We look at 6 crystals of space group P4/m in this table. The mean nearest-neighbour distance, band gap, density and formation energy were calculated with PBEsol, using GPAW 26.7.0.

<table>
<tr><th>crystal</th><th>mean nearest-neighbour distance (Å)</th><th>band gap (eV)</th><th>density (g/cm³)</th><th>formation energy (eV/atom)</th></tr>
<tr><td>Ni8WMo</td><td>2.503</td><td>0.00</td><td>11.041</td><td>-0.1196</td></tr>
<tr><td>MnCr4FeB4</td><td>2.024</td><td>0.00</td><td>6.995</td><td>-0.4769</td></tr>
<tr><td>Cs2SnPbI6</td><td>3.270</td><td>0.71</td><td>4.854</td><td>-1.1675</td></tr>
<tr><td>Cs2SnPbBr6</td><td>3.073</td><td>0.93</td><td>4.616</td><td>-1.3945</td></tr>
<tr><td>Cs2SnPbCl6</td><td>2.935</td><td>1.28</td><td>3.969</td><td>-1.5349</td></tr>
<tr><td>SrScB4C4</td><td>1.751</td><td>0.00</td><td>3.653</td><td>-0.3116</td></tr>
</table>

- Here is a group series: Cs2SnPbCl6 1.28 eV, Cs2SnPbBr6 0.93 eV, Cs2SnPbI6 0.71 eV. Only one element is swapped, each time for the next one down. The band gap decreases at each step.
- The formation energy and the band gap mostly move in opposite directions here. Where the formation energy is higher, the band gap is usually smaller.
- The 3 crystals that contain lead have a mean band gap of 0.97 eV. For the others the mean is 0.00 eV.